# Comparing electron affinity and band gap among films that contain sulfur

Below, 7 films that contain sulfur are compared by their electron affinity and band gap, each calculated with vdW-DF-cx as implemented in VASP 6.6.1. We used crystal structures relaxed earlier with PBEsol.

<table>
<tr><th>crystal</th><th>crystal structure</th><th>film</th><th>electron affinity (eV)</th><th>band gap (eV)</th></tr>
<tr><td>InCuTeS(11-20)</td><td>R3m</td><td>8.4 Å</td><td>4.7</td><td>0.2</td></tr>
<tr><td>PbSnS2(110)</td><td>P4/mmm</td><td>8.8 Å</td><td>3.7</td><td>0.2</td></tr>
<tr><td>La5Bi5S2O18(001)</td><td>–</td><td>10 Å, S at the surface</td><td>5.7</td><td>0.3</td></tr>
<tr><td>SnPbSeS(11-20)</td><td>R3m</td><td>6.3 Å</td><td>4.0</td><td>0.3</td></tr>
<tr><td>Pb2SeS(110)</td><td>P4mm</td><td>18.4 Å</td><td>3.7</td><td>0.8</td></tr>
<tr><td>CdHgS2(11-20)</td><td>P3m1</td><td>8.3 Å</td><td>4.6</td><td>1.3</td></tr>
<tr><td>CdZnS2(11-20)</td><td>R3m</td><td>7.9 Å</td><td>4.1</td><td>2.0</td></tr>
</table>

The band gap does not follow the electron affinity in any clear way across this set.